Crystals that contain lithium, calculated band gap, effective hole mass and formation energy

Listed here are 12 crystals that contain lithium with their band gap, effective hole mass and formation energy. I obtained every value from PBEsol calculations run in VASP.

| crystal | structure | band gap (eV) | hole mass (mₑ) | formation energy (eV/atom) |
|---|---|---|---|---|
| Li2TaPO6 | R3 | 3.667 | 2.26 | -2.442 |
| NaLiCu2Se2 | Immm | 0.818 | 0.90 | -0.476 |
| NaLi2P | Heusler | 1.351 | 0.36 | -0.557 |
| LiSbTe2 | P-3m1 | 0.546 | 0.27 | -0.442 |
| LiAu7O4 | C2/m | 0.437 | 0.24 | -0.164 |
| LiCO2 | P2_1/c | 3.263 | 1.76 | -1.673 |
| Li2WSnS6 | R3 | 0.544 | 0.42 | -0.657 |
| NaLiTaNbS6 | R3 | 0.755 | 1.02 | -0.944 |
| KLi3Br4 | Pm-3m | 4.112 | 0.93 | -1.592 |
| Li4AlGa3O8 | P1 | 3.648 | 1.23 | -2.277 |
| Li2YSbTe2Se2 | P2/m | 0.590 | 0.24 | -0.980 |
| Li5PS4Cl2 | Amm2 | 2.630 | 1.36 | -1.257 |

I see a general tendency for the formation energy to decrease as the band gap increases. The tendency does not hold for NaLi2P and Li2YSbTe2Se2. Although NaLi2P has the larger band gap, 1.351 eV compared with 0.590 eV, its formation energy of -0.557 eV/atom is higher than the -0.980 eV/atom of Li2YSbTe2Se2. The 4 crystals that contain oxygen have a mean formation energy of -1.639 eV/atom, against -0.863 eV/atom for the others. At the top end of formation energy is LiAu7O4 with -0.164 eV/atom. At the bottom end is Li2TaPO6 with -2.442 eV/atom.